Crystals of four elements: formation energy, band gap on the k-point mesh and net spin moment per atom

Below are formation energy, band gap on the k-point mesh and net spin moment per atom of 18 crystals of four elements, calculated with PBE+U using VASP. A gap below 0.1 eV counts as zero. Only the mean atomic mass is not calculated. It is fixed by the formula.

| crystal | structure | formation energy (eV/atom) | gap on the k-point mesh (eV) | net moment per atom (μB) | mean atomic mass (u) |
|---|---|---|---|---|---|
| KNiSi2O6 | C2/c | -2.46 | 0.00 | 0.10 | 25 |
| CsScMn2F10 | Pmma | -3.17 | 0.00 | 0.57 | 34 |
| Ta2Fe2O6F | Imma | -2.55 | 0.00 | 0.00 | 54 |
| Gd3Pd2SiAs2 | Cmcm | -0.99 | 0.00 | 2.69 | 108 |
| Ba4TaVO8 | C2/m | -3.14 | 0.00 | 0.13 | 65 |
| CaFeCuF6 | P-31c | -2.84 | 0.19 | 0.00 | 30 |
| Ca4MnAuO6 | Cmcm | -2.46 | 0.49 | 0.33 | 42 |
| Sr5V2BiO10 | Cm | -2.83 | 0.84 | 0.17 | 50 |
| Mn5Be3Co4O16 | C2 | -1.94 | 0.93 | 0.18 | 28 |
| Cs2Ti4Cr2O13 | C2/m | -2.85 | 0.97 | 0.19 | 37 |
| Fe6PtGe2O9 | I-42m | -1.36 | 1.22 | 0.00 | 46 |
| SrGdFe2O5 | Pmc2_1 | -2.57 | 1.43 | 0.67 | 49 |
| VMn2BiO6 | Cmcm | -2.12 | 2.06 | 0.00 | 47 |
| Na4Li2NiO4 | P2_1/m | -1.54 | 2.07 | 0.18 | 21 |
| NaCaCoF6 | C2/c | -3.09 | 2.12 | 0.44 | 26 |
| Cs2Mn3GeF12 | R-3m | -2.99 | 2.37 | 0.28 | 41 |
| CsNa2NiF5 | P4/mbm | -2.55 | 2.89 | 0.22 | 37 |
| Cs2HfMn3F12 | R-3m | -3.35 | 2.99 | 0.28 | 47 |

No clear trend links net spin moment per atom to formation energy in this set.